## Comparing density and Debye temperature across crystals of space group Pmmm

We used LAMMPS 22 Jul 2025 with EAM to calculate the density and Debye temperature of 13 crystals of space group Pmmm. The table shows what came out.

<table>
<tr><th>crystal</th><th>density (g/cm³)</th><th>elastic Debye temperature (K)</th></tr>
<tr><td>Fe2Ni5Pt</td><td>11.03</td><td>356.65</td></tr>
<tr><td>FeCoNi2</td><td>8.67</td><td>408.14</td></tr>
<tr><td>Fe2CoAu</td><td>11.92</td><td>266.69</td></tr>
<tr><td>FePt2Mo</td><td>15.77</td><td>267.36</td></tr>
<tr><td>Fe2PdPt</td><td>13.19</td><td>298.10</td></tr>
<tr><td>FeCoPt2</td><td>16.32</td><td>278.42</td></tr>
<tr><td>CoCu2Pt</td><td>13.30</td><td>290.65</td></tr>
<tr><td>Co2CuPt</td><td>13.11</td><td>295.18</td></tr>
<tr><td>FeCoPd2</td><td>10.27</td><td>339.46</td></tr>
<tr><td>CoNiPt2</td><td>16.53</td><td>275.95</td></tr>
<tr><td>CoNi2Cu3</td><td>8.90</td><td>403.04</td></tr>
<tr><td>Co3Ni7PdPt</td><td>10.62</td><td>368.40</td></tr>
<tr><td>Fe6Co5Pt</td><td>10.00</td><td>403.34</td></tr>
</table>

When we compare the Debye temperature with the density, we see that a higher Debye temperature usually comes with a lower density. This does not hold for FeCoPt2 and Fe2CoAu, though: the Debye temperature of FeCoPt2 is higher (278.42 K compared with 266.69 K), yet its density is higher than that of Fe2CoAu (16.32 g/cm³ compared with 11.92 g/cm³).

Fe2CoAu and FePt2Mo have nearly the same Debye temperature (266.69 K and 267.36 K), but their densities are clearly different (11.92 g/cm³ and 15.77 g/cm³). On average, the Debye temperature is 362.44 K for the 5 crystals that contain nickel and 304.90 K for the rest.